## Bulk modulus, Poisson's ratio, band gap and electronic permittivity of crystals of space group P-3m1

Listed here are 13 crystals of space group P-3m1 together with their bulk modulus, Poisson's ratio, band gap and electronic permittivity. The values come from PBE calculations run in VASP.

| crystal | bulk modulus (GPa) | Poisson's ratio | band gap (eV) | electronic relative permittivity |
|---|---|---|---|---|
| CaMg2As2 | 50.2 | 0.211 | 1.3 | 9.09 |
| BaMg2P2 | 51.3 | 0.204 | 1.1 | 8.39 |
| Li2SnN2 | 114.1 | 0.201 | 1.9 | 6.40 |
| AlGaAg2O4 | 145.1 | 0.338 | 1.0 | 5.94 |
| ScAlAg2O4 | 133.7 | 0.349 | 1.6 | 5.85 |
| ScAlCu2O4 | 146.5 | 0.335 | 1.8 | 5.71 |
| CsAu3O2 | 9.2 | 0.393 | 1.9 | 4.19 |
| CsTlI2 | 10.6 | 0.317 | 2.9 | 3.68 |
| CsTlBr2 | 12.9 | 0.317 | 3.1 | 3.28 |
| CsNaI2 | 10.9 | 0.303 | 3.5 | 3.06 |
| CsTlCl2 | 14.9 | 0.321 | 3.5 | 3.02 |
| Rb3BrCl2 | 15.4 | 0.295 | 4.4 | 2.66 |
| YSc2F9 | 83.4 | 0.312 | 6.4 | 2.13 |

The Poisson's ratio ranges from 0.201 for Li2SnN2 to 0.393 for CsAu3O2. In this table, the electronic permittivity and the Poisson's ratio show no clear relation to each other. Taking only the 4 crystals that contain oxygen, the Poisson's ratio averages 0.354. The remaining crystals average 0.276.